Calculated values of the electron affinity and band gap follow for 10 films with (001) faces. The method is PBEsol, and the program is GPAW 26.7.0.

| crystal | crystal structure | film | electron affinity (eV) | band gap (eV) |
|---|---|---|---|---|
| HfO2(001) | I4_1/amd | 7.8 Å | 2.3 | 3.67 |
| CsCl(001) | – | 14 Å, Cs at the surface | 1.1 | 4.73 |
| Si3Ge(001) | P2/m | 6.7 Å, H-capped | 3.6 | 0.95 |
| Ge(001) | diamond | 4.3 Å, H-capped | 3.3 | 2.09 |
| PbF2(001) | – | 8 Å, Pb at the surface | 2.1 | 4.34 |
| Si(001) | Cmcm | 12.7 Å, H-capped | 3.7 | 0.58 |
| MgTa2O6(001) | P4_2/mnm | 9.2 Å | 5.0 | 2.59 |
| TiO2(001) | I4_1/amd | 21.5 Å | 4.8 | 1.39 |
| NaH(001) | rock salt | 7.2 Å | 0.9 | 3.17 |
| PbSe(001) | rock salt | 15.5 Å | 3.9 | 0.54 |

Highest value of electron affinity: MgTa2O6(001), 5.0 eV. Lowest value: NaH(001), 0.9 eV. The band gap tends to fall as the electron affinity rises. An exception: MgTa2O6(001), with a larger electron affinity than Si3Ge(001) (5.0 eV against 3.6 eV), has a band gap of 2.59 eV, which is larger than the 0.95 eV of Si3Ge(001). Likewise, PbF2(001) has a larger electron affinity than NaH(001) (2.1 eV vs. 0.9 eV) and nevertheless a larger band gap (4.34 eV vs. 3.17 eV). Averaged over the 3 crystals that contain oxygen, the electron affinity is 4.0 eV. Averaged over the others, it is 2.7 eV.